Listed below are 9 point defects in crystals that contain antimony. For each, the distance to the site's neighbours and change in volume per atom were calculated with PBE, using VASP.

\begin{tabular}{lrrrr}
\hline
crystal & crystal structure & defect & mean distance to neighbours (Å) & change in volume (\%) \\
\hline
Ga3SbAs2 & P3m1 & 16.7\% Pb & 2.8686 & 7.876 \\
SbAsTe2Se & C2 & I-doped, cell of 30 atoms & 3.3363 & 5.522 \\
Li3Sb & Fm-3m & 4.17\% Pb & 2.9183 & 4.580 \\
In3SbP2 & P3m1 & Bi-doped, cell of 24 atoms & 2.8656 & 0.846 \\
AlGa4InSb6 & P3m1 & Si-doped, cell of 36 atoms & 2.6836 & 0.230 \\
Al2GaInSb2As2 & Pm & 12.5\% S, +1.2\% biaxial strain in the (001) plane & 2.6199 & -0.606 \\
GaAlSb2 & P-4m2 & S-doped, cell of 32 atoms & 2.5597 & -0.892 \\
Ga6SbAs2P3 & P3m1 & 5.56\% Fe & 2.3741 & -0.971 \\
K3Au3Sb2 & R-3m & Se-doped, cell of 32 atoms & 2.6996 & -1.015 \\
\hline
\end{tabular}

The largest value of the change in volume per atom is 7.876 %, for Ga3SbAs2 with 16.7% Pb. The smallest is -1.015 %, for Se-doped K3Au3Sb2. In most cases, the crystal with the larger change in volume per atom also has the larger distance to the site's neighbours. Some pairs break this pattern. Al2GaInSb2As2 with 12.5% S and Se-doped K3Au3Sb2 go against this tendency. Al2GaInSb2As2 with 12.5% S has the larger change in volume per atom of the two (-0.606 % against -1.015 %). Yet its distance to the site's neighbours is smaller (2.6199 Å against 2.6996 Å). Split the table by whether the crystals contain aluminium. The 3 that do have a mean change in volume per atom of -0.423 %. The others average 2.806 %.